Crystals of space group P3m1 compared by volume per atom, density of states near the Fermi level and Fermi velocity

This table covers 6 crystals of space group P3m1. Its columns give the volume per atom, density of states near the Fermi level and Fermi velocity, computed with r2SCAN using VASP.

```
crystal   volume per atom (Å³)  DOS within 0.2 eV of the Fermi level (states/eV per atom)  mean Fermi velocity (×10⁵ m/s)
CuAgSnBi                  22.4                                                        0.4                            8.97
InAu2Pd                   18.2                                                        0.4                            7.67
VMoC                      11.6                                                        0.5                            4.84
GaAgTe2                   27.3                                                        0.4                            4.63
Hf2AlCu                   18.3                                                        0.6                            3.53
InAgSe2                   28.4                                                        0.2                            2.78
```

InAgSe2 has the largest volume per atom here, 28.4 Å³. VMoC has the smallest, 11.6 Å³. Put the volume per atom next to the density of states near the Fermi level. Where the volume per atom is larger, the density of states near the Fermi level is mostly lower. Compare Hf2AlCu with InAu2Pd. The volume per atom is 18.3 Å³ for Hf2AlCu and 18.2 Å³ for InAu2Pd. The density of states near the Fermi level is 0.6 states/eV per atom for Hf2AlCu and 0.4 states/eV per atom for InAu2Pd. So here the trend breaks, since the density of states near the Fermi level of Hf2AlCu is higher. Look at the 3 crystals that contain silver. On average their volume per atom is 26.0 Å³. For the rest it is 16.0 Å³. InAu2Pd and Hf2AlCu almost match in volume per atom: 18.2 Å³ against 18.3 Å³. In density of states near the Fermi level they differ clearly: 0.4 states/eV per atom against 0.6 states/eV per atom.